For 16 crystals that contain oxygen, the effective electron masses were calculated with LDA, using GPAW. The results are gathered in the table below. The crystal structures were relaxed beforehand with PBEsol, a different method from the one used for these values. We should keep in mind that the mean atomic mass is taken from the formula. It is not a calculated result.

```
crystal                    electron mass (mₑ)  mean atomic mass (u)
Rb2ZnCdH4I6O2 (P1)                      0.294                  71.6
BaCu4PbO4 (I-4m2)                       0.773                  66.3
BaSrHfSnO6 (I-4)                        0.380                  61.8
Sr2BiSbO6 (C2/m)                        0.445                  60.2
BaZrO3 (cubic perovskite)               0.472                  55.3
BaCaWMoO8 (I-4)                         2.240                  48.8
LiTaO3 (R3c)                            0.933                  47.2
ZrO2 (I4_1/amd)                         0.601                  41.1
NbInGe2O8 (I-4m2)                       1.274                  40.1
SiGeSn2O8 (Cmm2)                        0.234                  38.8
ScGaCu2O4 (P-3m1)                       0.468                  38.2
Mg2Zn3CdO6 (R3)                         0.207                  37.8
MgZnGeO4 (Imma)                         0.274                  32.3
ScAl2InO6 (R3)                          0.400                  31.0
SiO2 (rutile)                           0.449                  20.0
SiO2 (C222_1)                           0.556                  20.0
```

The effective electron mass ranges from 0.207 mₑ for Mg2Zn3CdO6 to 2.240 mₑ for BaCaWMoO8. No clear connection between the mean atomic mass and the effective electron mass can be seen among the crystals listed. On average, the effective electron mass is 0.966 mₑ for the 4 crystals that contain barium and 0.511 mₑ for the rest.